## Effective electron mass and minimum direct gap of crystals that contain sulfur

This table gives calculated effective electron mass and minimum direct gap for 7 crystals that contain sulfur. All values come from PBE calculations that we run in CP2K.

```
crystal             electron mass (mₑ)  minimum direct gap (eV)
Zr4SN4O (Cm)                     0.636                     2.01
Li6HS2Cl (C2)                    0.560                     4.02
LuAlGa2S6 (R3)                   0.385                     1.24
MgAg2SiS4 (Pmn2_1)               0.223                     1.47
Zn5CdSe2S4 (P3m1)                0.129                     1.25
Cd5Se2S3 (Cm)                    0.087                     0.73
KInS2 (R-3m)                     0.211                     1.97
```

The largest minimum direct gap we find is that of Li6HS2Cl, 4.02 eV, and the smallest minimum direct gap is that of Cd5Se2S3, 0.73 eV. As a rule, the table shows a larger effective electron mass for crystals whose minimum direct gap is larger. The trend breaks for KInS2 and LuAlGa2S6. Although the minimum direct gap of KInS2 is larger (1.97 eV, compared with 1.24 eV for LuAlGa2S6), the effective electron mass of KInS2 is smaller (0.211 mₑ, compared with 0.385 mₑ). LuAlGa2S6 and Zn5CdSe2S4 have nearly the same minimum direct gap (1.24 eV and 1.25 eV), but their effective electron masses differ clearly (0.385 mₑ and 0.129 mₑ).

Whether all of these crystals can be made is a question these calculations do not answer, and some of them exist only on paper.